For this report I calculated the Poisson's ratio and minimum direct gap of 14 crystals of four elements, using r2SCAN+D3(BJ) in the unnamed plane-wave code, and the results are gathered in the table below.

```json
[
  {"crystal": "ScGaAu2Se4", "structure": "P-3m1", "Poisson's ratio": 0.3892, "minimum direct gap (eV)": 0.43},
  {"crystal": "ScGaAu2O4", "structure": "P-3m1", "Poisson's ratio": 0.3625, "minimum direct gap (eV)": 2.13},
  {"crystal": "AlInCu2O4", "structure": "P-3m1", "Poisson's ratio": 0.3532, "minimum direct gap (eV)": 1.86},
  {"crystal": "TiCd2SiO6", "structure": "Fm-3m", "Poisson's ratio": 0.2918, "minimum direct gap (eV)": 1.31},
  {"crystal": "Sr3LiNbO6", "structure": "R-3c", "Poisson's ratio": 0.2809, "minimum direct gap (eV)": 3.86},
  {"crystal": "SrZrTeO2", "structure": "P4/mmm", "Poisson's ratio": 0.2709, "minimum direct gap (eV)": 2.32},
  {"crystal": "Al3Ga2InN6", "structure": "P31m", "Poisson's ratio": 0.2679, "minimum direct gap (eV)": 2.68},
  {"crystal": "GeSnSe2S2", "structure": "Pm", "Poisson's ratio": 0.2463, "minimum direct gap (eV)": 0.74},
  {"crystal": "Ga4TeSeS2", "structure": "P3m1", "Poisson's ratio": 0.2360, "minimum direct gap (eV)": 0.85},
  {"crystal": "MgZnH4O4", "structure": "C2/m", "Poisson's ratio": 0.2292, "minimum direct gap (eV)": 4.09},
  {"crystal": "YSc2InN4", "structure": "I4/mmm", "Poisson's ratio": 0.2281, "minimum direct gap (eV)": 1.06},
  {"crystal": "Sc4AlGaN6", "structure": "C2/m", "Poisson's ratio": 0.2235, "minimum direct gap (eV)": 1.92},
  {"crystal": "LaYI2O2", "structure": "Imma", "Poisson's ratio": 0.2209, "minimum direct gap (eV)": 4.10},
  {"crystal": "WMoSe3S", "structure": "Pmn2_1", "Poisson's ratio": 0.2117, "minimum direct gap (eV)": 1.36}
]
```

I could not find a clear connection between the minimum direct gap and the Poisson's ratio in these results. The Poisson's ratio is highest for ScGaAu2Se4, at 0.3892, and lowest for WMoSe3S, at 0.2117. Taking the 3 crystals that contain sulfur on their own gives a mean Poisson's ratio of 0.2313, while the rest of the table averages 0.2835.